On the band gaps of crystals of space group I-4m2 that contain selenium

For 14 crystals of space group I-4m2 that contain selenium, the table gives the band gaps. The values come from calculations with LAK, carried out in VASP. Before these calculations, the structures were relaxed with PBEsol. The formula alone fixes the mean atomic mass listed in the table. Calculations of this kind do not show whether all of these crystals can be made. Some of them exist only on paper.

<table>
<tr><th>crystal</th><th>band gap (eV)</th><th>mean atomic mass (u)</th></tr>
<tr><td>Be4CdSe5</td><td>3.21</td><td>54.33</td></tr>
<tr><td>Zn7Se2S5</td><td>2.89</td><td>55.42</td></tr>
<tr><td>MgZn2Se2S</td><td>3.02</td><td>57.51</td></tr>
<tr><td>Zn2CdSe2S</td><td>2.12</td><td>72.20</td></tr>
<tr><td>ScGeSe2I</td><td>0.98</td><td>80.49</td></tr>
<tr><td>Sc2GeTe2Se2</td><td>0.33</td><td>82.24</td></tr>
<tr><td>YInGeSe4</td><td>0.00</td><td>84.61</td></tr>
<tr><td>Zn2HgSe2S</td><td>1.25</td><td>86.89</td></tr>
<tr><td>GeSb2Se4</td><td>0.00</td><td>90.29</td></tr>
<tr><td>ZrHfSe4</td><td>0.32</td><td>97.60</td></tr>
<tr><td>InGeBiSe4</td><td>0.00</td><td>101.76</td></tr>
<tr><td>GeBiSbSe4</td><td>0.00</td><td>102.75</td></tr>
<tr><td>GeSb2Te2Se2</td><td>0.00</td><td>104.18</td></tr>
<tr><td>GeBi2Te2Se2</td><td>0.00</td><td>129.10</td></tr>
</table>

For the 8 crystals that contain germanium, the mean band gap is 0.16 eV. It is 2.14 eV for all other crystals. The band gap and the mean atomic mass broadly run in opposite directions. ZrHfSe4 and YInGeSe4 form an exception. The band gap of ZrHfSe4 (0.32 eV) is larger than that of YInGeSe4 (0.00 eV). Even so, the mean atomic mass of ZrHfSe4 (97.60 u) is higher than that of YInGeSe4 (84.61 u).